We calculated the work function and density of states near the Fermi level of 16 sheets that contain selenium with PBE, using GPAW 26.7.0, and the results are collected in the following table.

| crystal | work function (eV) | DOS within 0.2 eV of the Fermi level (states/eV per atom) |
|---|---|---|
| TaNbPdSe6 | 5.14 | 0.16 |
| ZrSnSe4 | 5.87 | 0.20 |
| TiWSe2S2 | 5.78 | 0.45 |
| TaAlSe2S2 | 5.57 | 0.18 |
| Cd4Te3Se | 4.76 | 0.21 |
| CoSe2 | 5.36 | 0.90 |
| Ta3Se4S2 | 4.84 | 0.51 |
| ScTaTe2Se2 | 5.03 | 0.28 |
| Zr2VSe2S4 | 5.78 | 0.47 |
| CoSb2Se4 | 4.42 | 0.39 |
| Hf2VSe2S4 | 5.78 | 0.49 |
| Hf2TiTe3Se3 | 4.93 | 0.24 |
| ReWMo2Se8 | 4.03 | 0.40 |
| TiWSe4 | 5.49 | 0.52 |
| LuNbSe4 | 5.69 | 0.16 |
| Ga4Bi2Te3Se6 | 5.36 | 0.21 |

We find no systematic dependence of the density of states near the Fermi level on the work function among these crystals.